# Net spin moment per atom and lattice parameter a of crystals of space group P6_3/mmc that contain iridium from calculation

The table below lists the net spin moment per atom and lattice parameter a of 11 crystals of space group P6_3/mmc that contain iridium, all of which were calculated with PBE+U in VASP 6.6.1.

| crystal | net moment per atom (μB) | a (Å) |
|---|---|---|
| Gd2Zn3Ir | 2.5 | 5.398 |
| Eu2Zn3Ir | 2.4 | 5.666 |
| Eu2Ga3Ir | 2.4 | 5.740 |
| Sr3VIr2O9 | 0.1 | 5.590 |
| Ba3CrIr2O9 | 0.0 | 5.769 |
| Ba3NiIr2O9 | 0.0 | 5.797 |
| Ba3CoIr2O9 | 0.0 | 5.788 |
| Ba3FeIr2O9 | 0.0 | 5.781 |
| Ba3V2IrO9 | 0.0 | 5.774 |
| Gd2IrGe3 | 0.0 | 8.495 |
| Sr3NiIr2O9 | 0.0 | 5.646 |

As a rule, though not without exceptions, the crystals with a larger lattice parameter a are those with a smaller net spin moment per atom. One pair that departs from this trend is Eu2Ga3Ir and Sr3NiIr2O9. Although the lattice parameter a of Eu2Ga3Ir is larger (5.740 Å compared with 5.646 Å), its net spin moment per atom of 2.4 μB is larger than the 0.0 μB found for Sr3NiIr2O9. At the upper end of the lattice parameter a values stands Gd2IrGe3 with 8.495 Å, and at the lower end stands Gd2Zn3Ir with 5.398 Å. Calculations of this kind do not show whether all of these crystals can actually be made, and some of them exist only on paper.